### Films with (110) faces: work function and density of states near the Fermi level

The table lists the work function and density of states near the Fermi level of 13 films with (110) faces. All values were calculated with PBE in CP2K 2026.2. Before these calculations, the geometries were relaxed with PBEsol.

```json
[
  {"crystal": "ZrTiSi4(110)", "crystal structure": "C2/m", "film": "7.0 Å", "work function (eV)": 3.3, "DOS within 0.2 eV of the Fermi level (states/eV per atom)": 0.450},
  {"crystal": "TaNbC2(110)", "crystal structure": "P4/mmm", "film": "6.7 Å", "work function (eV)": 3.5, "DOS within 0.2 eV of the Fermi level (states/eV per atom)": 0.380},
  {"crystal": "ZrHfC2(110)", "crystal structure": "P4/mmm", "film": "9.3 Å", "work function (eV)": 4.0, "DOS within 0.2 eV of the Fermi level (states/eV per atom)": 0.173},
  {"crystal": "ZrHfZn(110)", "crystal structure": "I4mm", "film": "11.4 Å", "work function (eV)": 4.2, "DOS within 0.2 eV of the Fermi level (states/eV per atom)": 0.967},
  {"crystal": "MgRh(110)", "crystal structure": "CsCl type", "film": "8.7 Å", "work function (eV)": 4.3, "DOS within 0.2 eV of the Fermi level (states/eV per atom)": 0.913},
  {"crystal": "NiW(110)", "crystal structure": "P4/mmm", "film": "5.6 Å", "work function (eV)": 4.4, "DOS within 0.2 eV of the Fermi level (states/eV per atom)": 1.047},
  {"crystal": "ReTe2(110)", "crystal structure": "Pa-3", "film": "4.6 Å", "work function (eV)": 4.4, "DOS within 0.2 eV of the Fermi level (states/eV per atom)": 0.796},
  {"crystal": "VZn2Au(110)", "crystal structure": "P4/mmm", "film": "3.9 Å", "work function (eV)": 4.4, "DOS within 0.2 eV of the Fermi level (states/eV per atom)": 0.675},
  {"crystal": "Sn(110)", "crystal structure": "I4_1/amd", "film": "8.2 Å", "work function (eV)": 4.5, "DOS within 0.2 eV of the Fermi level (states/eV per atom)": 0.649},
  {"crystal": "TiSiGe(110)", "crystal structure": "F222", "film": "6.3 Å", "work function (eV)": 4.7, "DOS within 0.2 eV of the Fermi level (states/eV per atom)": 0.504},
  {"crystal": "TiAlRu2(110)", "crystal structure": "P4/mmm", "film": "10.7 Å", "work function (eV)": 4.7, "DOS within 0.2 eV of the Fermi level (states/eV per atom)": 0.664},
  {"crystal": "GaPt(110)", "crystal structure": "P2_13", "film": "10.4 Å", "work function (eV)": 4.7, "DOS within 0.2 eV of the Fermi level (states/eV per atom)": 0.367},
  {"crystal": "RuO2(110)", "crystal structure": "Pa-3", "film": "3.4 Å", "work function (eV)": 5.2, "DOS within 0.2 eV of the Fermi level (states/eV per atom)": 0.819}
]
```

The density of states near the Fermi level is highest for NiW(110) and lowest for ZrHfC2(110). The two values are 1.047 states/eV per atom and 0.173 states/eV per atom. Sorting by density of states near the Fermi level does not sort the work function in any clear way.